Results for crystals of space group Pm: formation energy, shear modulus and transverse speed of sound

We calculated the formation energy, shear modulus and transverse speed of sound of 15 crystals of space group Pm with MACE-MPA-0. The runs were done in MACE 0.3.16. The table below collects the results.

\begin{tabular}{lrrr}
\hline
crystal & formation energy (eV/atom) & shear modulus (GPa) & transverse speed of sound (km/s) \\
\hline
CaHfTiPbO6 & -2.979 & 46.90 & 2.58 \\
HfTi2NiSi4 & -0.594 & 52.41 & 2.88 \\
Ti2CoPdSi4 & -0.455 & 47.35 & 2.98 \\
Mg4TeSe2S & -1.183 & 16.09 & 2.28 \\
TiCo2PtSi4 & -0.521 & 51.69 & 2.66 \\
Co2Cu3Ag & 0.213 & 49.49 & 2.33 \\
Al3CoNiCu & -0.496 & 69.91 & 3.43 \\
GaInB2N4 & -0.383 & 52.78 & 3.26 \\
Al2Ni2CuAg5 & 0.119 & 30.66 & 1.93 \\
Co3Ni3Pd2 & 0.082 & 79.89 & 2.88 \\
MgHg5Se3S3 & -0.351 & 14.16 & 1.46 \\
AlGa2InCu2O8 & -1.669 & 41.21 & 2.70 \\
NdFe3B4 & -0.220 & 85.21 & 3.52 \\
NiPdSi2 & -0.511 & 65.03 & 3.08 \\
Si3Sn3N8 & -0.379 & 52.02 & 3.29 \\
\hline
\end{tabular}

We observe a positive trend between the shear modulus and the transverse speed of sound. Exceptions may occur. Compare Co3Ni3Pd2 with Si3Sn3N8. The shear modulus is higher for Co3Ni3Pd2 (79.89 GPa against 52.02 GPa). The transverse speed of sound is lower for Co3Ni3Pd2 (2.88 km/s against 3.29 km/s). The shear modulus spans from 14.16 GPa for MgHg5Se3S3 to 85.21 GPa for NdFe3B4.